We calculated formation energy and maximum atomic spin moment for 10 crystals that contain fluorine. The method was r2SCAN. The program was GPAW. The results are listed below. The mean atomic mass follows directly from the formula of each crystal.

| crystal | mean atomic mass (u) | formation energy (eV/atom) | max. spin moment of an atom (μB) |
|---|---|---|---|
| MnF2 (P4_2/mnm) | 30.98 | -2.833 | 4.5 |
| KNaNiF4 (I4mm) | 28.11 | -2.661 | 1.7 |
| VCrF6 (R-3) | 27.12 | -3.162 | 2.8 |
| In2NiF4 (I4/mmm) | 52.05 | -1.907 | 1.8 |
| VF3 (R-3c) | 26.98 | -3.236 | 1.8 |
| CoF2 (P4_2/mnm) | 32.31 | -2.206 | 2.7 |
| MnIn2F4 (I4/mmm) | 51.51 | -2.145 | 4.5 |
| In2FeF4 (I4/mmm) | 51.64 | -1.901 | 3.7 |
| Zn3CoF8 (C2/m) | 33.92 | -2.478 | 2.7 |
| Ba2FeF6 (I4/mmm) | 49.39 | -3.539 | 3.6 |

The formation energy ranges from -3.539 eV/atom for Ba2FeF6 to -1.901 eV/atom for In2FeF4. A higher mean atomic mass tends to go with a higher formation energy. Compare Ba2FeF6 with KNaNiF4. The mean atomic mass of Ba2FeF6, 49.39 u, is higher than the 28.11 u of KNaNiF4. The formation energy of Ba2FeF6, -3.539 eV/atom, is lower than the -2.661 eV/atom of KNaNiF4. This goes against the tendency. The 3 crystals that contain indium have a mean formation energy of -1.984 eV/atom. The others have a mean of -2.874 eV/atom.